## Calculated minimum direct gaps: crystals with the zinc-blende structure

The table below collects the minimum direct gaps for 11 crystals with the zinc-blende structure, computed with G0W0@LDA in ABINIT 10.8.3. Just so it's clear where the structures come from, they had been relaxed with PBE beforehand, not with the method used for these values. Mean atomic mass is different: there is no calculation behind it, just the chemical formula.

```
crystal  mean atomic mass (u)  minimum direct gap (eV)
AlP                     28.98                     3.81
AlAs                    50.95                     2.29
ZnS                     48.72                     3.19
MgS                     28.18                     5.01
BP                      20.89                     4.26
ZnTe                    96.49                     1.74
MgTe                    75.95                     3.38
ZnSe                    72.18                     1.81
ZnO                     40.69                     1.99
GaN                     41.87                     2.73
ScN                     29.48                     3.58
```

As a rough rule in this table, a larger minimum direct gap goes along with a lower mean atomic mass, with some exceptions. Take MgTe and ZnO, though. The minimum direct gap of MgTe is larger, 3.38 eV to 1.99 eV, but its mean atomic mass, at 75.95 u, is higher than the 40.69 u of ZnO. Nothing in the table has a minimum direct gap above that of MgS, 5.01 eV, or below that of ZnTe, 1.74 eV.